## Results for rubidium vacancies: maximum shift of a host atom, defect formation energy and outward shift of the neighbours

For 16 rubidium vacancies, the maximum shift of a host atom, defect formation energy and outward shift of the neighbours were calculated in VASP 6.6.1 at the r2SCAN level and are listed in the table.

```
crystal    crystal structure                                      defect  max. shift of a host atom (Å)  defect formation energy (eV)  mean outward shift of neighbours (Å)
RbZn4As3              P4/mmm                Rb vacancy, cell of 31 atoms                            0.1                         2.301                                -0.008
CsRbPdCl6              F-43m                Rb vacancy, cell of 35 atoms                            0.1                         6.101                                 0.069
CsRbKCrF6              F-43m                Rb vacancy, cell of 39 atoms                            0.2                         4.470                                 0.170
CsRbH2                P4/mmm                Rb vacancy, cell of 31 atoms                            0.4                         2.539                                 0.154
Rb2Sn2O3                R-3m  Rb vacancy (site 2 of 2), cell of 27 atoms                            0.2                         2.926                                 0.152
Rb                       hcp                Rb vacancy, cell of 35 atoms                            0.1                         0.343                                -0.052
RbH                rock salt                Rb vacancy, cell of 31 atoms                            0.2                         2.724                                 0.209
RbMgBO3             P6_3/mmc                Rb vacancy, cell of 35 atoms                            0.1                         3.455                                -0.064
Rb4TeS                  R-3m  Rb vacancy (4-fold site), cell of 23 atoms                            0.3                         2.964                                 0.081
Rb3NbO8                I-42m  Rb vacancy (8-fold site), cell of 23 atoms                            0.2                         4.354                                 0.048
Rb3TaO8                I-42m  Rb vacancy (8-fold site), cell of 23 atoms                            0.2                         4.396                                 0.048
RbNiCl3             P6_3/mmc                Rb vacancy, cell of 29 atoms                            0.1                         5.116                                 0.041
Rb2WCl6                Fm-3m                Rb vacancy, cell of 35 atoms                            0.0                         3.086                                 0.011
RbNbO3                  Amm2                Rb vacancy, cell of 29 atoms                            0.1                         4.929                                 0.007
RbVBr3              P6_3/mmc                Rb vacancy, cell of 29 atoms                            0.1                         2.744                                 0.038
CsRbICl                 P4mm                Rb vacancy, cell of 31 atoms                            0.8                         4.695                                 0.105
```

Of all entries, the Rb vacancy in RbH reaches the largest outward shift of the neighbours with 0.209 Å, while the Rb vacancy in RbMgBO3 stays at -0.064 Å, the smallest value listed. The outward shift of the neighbours mostly follows the maximum shift of a host atom. A crystal whose maximum shift of a host atom is larger usually also has a larger outward shift of the neighbours. The tendency does not hold for the Rb vacancy in RbMgBO3 and the Rb vacancy in Rb2WCl6. With a maximum shift of a host atom of 0.1 Å against 0.0 Å, the Rb vacancy in RbMgBO3 still has an outward shift of the neighbours of -0.064 Å, which is smaller than the 0.011 Å of the Rb vacancy in Rb2WCl6. The 4 crystals that contain caesium have a mean outward shift of the neighbours of 0.124 Å, the others one of 0.043 Å.